## Crystals that contain hafnium: elastic constant C44, elastic constant C33 and minimum optical phonon frequency

What follows is a table of elastic constant C44, elastic constant C33 and minimum optical phonon frequency for 17 crystals that contain hafnium, computed with PET-OMAD-S in UPET.

```
crystal     structure  C44 (GPa)  C33 (GPa)  min. optical phonon at Γ (cm⁻¹)
HfTiNbN3         P3m1        196        402                              122
ZrHf3CN3          R3m        191        407                               92
HfV5CN5          P3m1        180        482                               91
Zr3Hf2C5         R-3m        174        392                               84
Hf2TaC3        I4/mmm        138        593                              128
HfNbC2       I4_1/amd        117        558                              160
Zr2HfC3        I4/mmm        114        498                              134
HfTa2Nb2N5     I4/mmm         86        578                               71
HfTaSi         P4/nmm         83        322                              100
Zr3Hf3WN7        I4mm         83        554                               45
HfAu2          I4/mmm         62        284                              104
ZrHf3Mo8          R3m         42        248                               78
Hf3Sb2S3        P-62m         36        124                               84
HfTi2SiC4        P3m1         34        187                               63
CaHfAu2Sn4     P4/mmm         28        109                               46
HfSnS4            I-4         11         25                               69
HfSnTe4           I-4         11         30                               35
```

The 3 crystals that contain tin have a mean elastic constant C44 of 17 GPa, the others one of 110 GPa. Crystals with a higher elastic constant C33 mostly have a higher elastic constant C44 as well, though not in every case. An exception shows up with HfTa2Nb2N5, whose elastic constant C33 of 578 GPa is higher than that of HfTiNbN3 (402 GPa). Its elastic constant C44, 86 GPa, is nonetheless lower than the 196 GPa of HfTiNbN3. There is also a mismatch between Zr3Hf3WN7 and Zr3Hf2C5. With 554 GPa, Zr3Hf3WN7 has a higher elastic constant C33 than Zr3Hf2C5 at 392 GPa, and still the elastic constant C44 of Zr3Hf3WN7, 83 GPa, is lower than the 174 GPa found for Zr3Hf2C5.